### A data brief on point defects in crystals that contain carbon: change in volume per atom and substitution energy

This brief collects calculated values of change in volume per atom and substitution energy for 6 point defects in crystals that contain carbon. All calculations were done with r2SCAN+rVV10 in the unnamed plane-wave code.

```
crystal    crystal structure                      defect  change in volume (%)  substitution energy (eV)
SrC2                  I4/mmm  La-doped, cell of 24 atoms                 −2.09                      −0.3
Ga2CO                    R3m   F-doped, cell of 28 atoms                  2.22                       0.9
Ti3VAl2C2               P3m1  Hf-doped, cell of 32 atoms                  1.29                       0.4
Cr23C6                 Fm-3m   V-doped, cell of 29 atoms                  0.46                      −0.6
Al4C3                   R-3m  Sb-doped, cell of 63 atoms                  3.94                       6.5
TiW2CN2                P-6m2  Bi-doped, cell of 24 atoms                  3.96                       8.2
```

- The substitution energy is highest for Bi-doped TiW2CN2 and lowest for V-doped Cr23C6, with values of 8.2 eV and −0.6 eV.
- Crystals with a larger change in volume per atom tend to have a higher substitution energy as well.
- Compare V-doped Cr23C6 with La-doped SrC2: the change in volume per atom is 0.46 % for V-doped Cr23C6 and −2.09 % for La-doped SrC2, so V-doped Cr23C6 has the larger change in volume per atom. Its substitution energy, however, is lower, −0.6 eV against −0.3 eV.

All defects are taken as neutral. Their energies refer to atoms exchanged with the pure elements.